Crystals of space group Cmcm that contain oxygen and their computed volume per atom, density and formation energy

Calculations with SevenNet-l3i5 in SevenNet supply the volume per atom, density and formation energy of 12 crystals of space group Cmcm that contain oxygen, and the table collects the results. The mean atomic mass requires no calculation of the crystal at all, since it follows from the formula.

| crystal | volume per atom (Å³) | mean atomic mass (u) | density (g/cm³) | formation energy (eV/atom) |
|---|---|---|---|---|
| ZnPtO3 | 10.77 | 62 | 9.51 | -0.7307 |
| CaIrO3 | 11.67 | 56 | 7.98 | -1.6721 |
| Ga2O3 | 9.67 | 37 | 6.44 | -1.5651 |
| SrRuO3 | 12.48 | 47 | 6.30 | -1.7401 |
| SrBiBrO2 | 22.19 | 82 | 6.11 | -1.9799 |
| Cu2O | 13.29 | 48 | 5.96 | -0.3234 |
| SrBiClO2 | 21.00 | 73 | 5.76 | -2.0291 |
| ZnGe2O5 | 11.19 | 36 | 5.39 | -1.5044 |
| MgGe2O5 | 11.06 | 31 | 4.68 | -1.8728 |
| CaTiO3 | 11.50 | 27 | 3.93 | -3.1348 |
| CaTi2O5 | 15.32 | 27 | 2.92 | -3.0669 |
| CaSO4 | 13.22 | 23 | 2.85 | -2.2041 |

The table suggests that the formation energy follows the density in the same direction, so that a higher density generally goes along with a higher formation energy. Compare CaIrO3 with Cu2O: CaIrO3 has the higher density, 7.98 g/cm³ against 5.96 g/cm³, while its formation energy of -1.6721 eV/atom is lower than the -0.3234 eV/atom of Cu2O. Cu2O stands out with a formation energy of -0.3234 eV/atom, the highest in the table, while the formation energy of CaTiO3, at -3.1348 eV/atom, is the lowest.